What follows is a table of surface energy, density of states near the Fermi level and work function for 6 films with (111) faces, computed with PBEsol in GPAW.

```
crystal,crystal structure,film,surface energy (J/m²),DOS within 0.2 eV of the Fermi level (states/eV per atom),work function (eV)
Fe(111),bcc,11.3 Å,3.227,1.180,4.1
Nb(111),bcc,7.6 Å,2.665,1.083,3.8
W(111),Pm-3n,4.0 Å,3.857,1.485,4.6
Ge(111),Pm-3m,6.2 Å,1.054,0.795,4.7
Ag(111),fcc,16.4 Å,1.006,0.284,4.5
Ir(111),fcc,8.8 Å,2.593,0.988,5.6
```

Here the density of states near the Fermi level and the surface energy put the crystals in precisely the same order. W(111) has the highest surface energy in the table, at 3.857 J/m². The lowest surface energy belongs to Ag(111), at 1.006 J/m².